Table of shear modulus, transverse speed of sound and longitudinal speed of sound for crystals of space group C2

The table lists 8 crystals of space group C2 with their shear modulus, transverse speed of sound and longitudinal speed of sound. All values were calculated with MACE-MPA-0 in MACE 0.3.16.

| crystal | shear modulus (GPa) | transverse speed of sound (km/s) | longitudinal speed of sound (km/s) |
|---|---|---|---|
| Zn2GeO3 | 33.8 | 2.500 | 5.2 |
| TiGe2O6 | 19.8 | 2.463 | 3.9 |
| TaNbN2 | 174.3 | 3.897 | 7.5 |
| LaY2ScSi4O14 | 48.5 | 3.510 | 7.0 |
| WSi3O8 | 14.0 | 2.111 | 3.2 |
| ZnAu2SiSe2S2 | 12.9 | 1.417 | 3.1 |
| LuYTa2O8 | 71.1 | 2.898 | 5.5 |
| Cu2GePbSe2S2 | 9.9 | 1.312 | 3.2 |

Crystals with a higher transverse speed of sound tend to have a higher shear modulus as well. The rule is not strict. LaY2ScSi4O14 is an exception. Its transverse speed of sound is higher than that of LuYTa2O8 (3.510 km/s against 2.898 km/s). Yet its shear modulus, 48.5 GPa, is lower than that of LuYTa2O8, 71.1 GPa. The transverse speed of sound reaches its maximum for TaNbN2 and its minimum for Cu2GePbSe2S2. The two values are 3.897 km/s and 1.312 km/s.